**Table of formation energy and mean nearest-neighbour distance: crystals that contain vanadium**

The table gives formation energy and mean nearest-neighbour distance for 9 crystals that contain vanadium, calculated with PBEsol in VASP 6.6.1.

\begin{tabular}{lrrr}
\hline
crystal & structure & formation energy (eV/atom) & mean nearest-neighbour distance (Å) \\
\hline
V2AlBiO8 & P-1 & -2.30 & 1.80 \\
VAlO4 & Cmmm & -2.61 & 1.87 \\
TiVB2 & Amm2 & -0.89 & 2.03 \\
VGaPb2O6 & P4/mmm & -1.76 & 2.05 \\
VCr2WN4 & P3m1 & -0.80 & 2.05 \\
VGeN2 & R-3m & -0.26 & 2.11 \\
NbV3S8 & C2/m & -0.88 & 2.33 \\
V6GaGe & Pm-3 & -0.29 & 2.41 \\
Ti2TaNbV4Si8 & Amm2 & -0.44 & 2.56 \\
\hline
\end{tabular}

Of all entries, VGeN2 has the highest formation energy (-0.26 eV/atom) and VAlO4 the lowest (-2.61 eV/atom). Broadly, formation energy rises with mean nearest-neighbour distance. The tendency fails for Ti2TaNbV4Si8 and VGeN2: mean nearest-neighbour distance 2.56 Å against 2.11 Å, formation energy -0.44 eV/atom against -0.26 eV/atom. The crystal with the larger mean nearest-neighbour distance, Ti2TaNbV4Si8, has the lower formation energy. The 3 crystals that contain oxygen have a mean formation energy of -2.22 eV/atom, the others one of -0.59 eV/atom.

Not all of these crystals are necessarily possible to make, which these calculations cannot show, and some exist only on paper.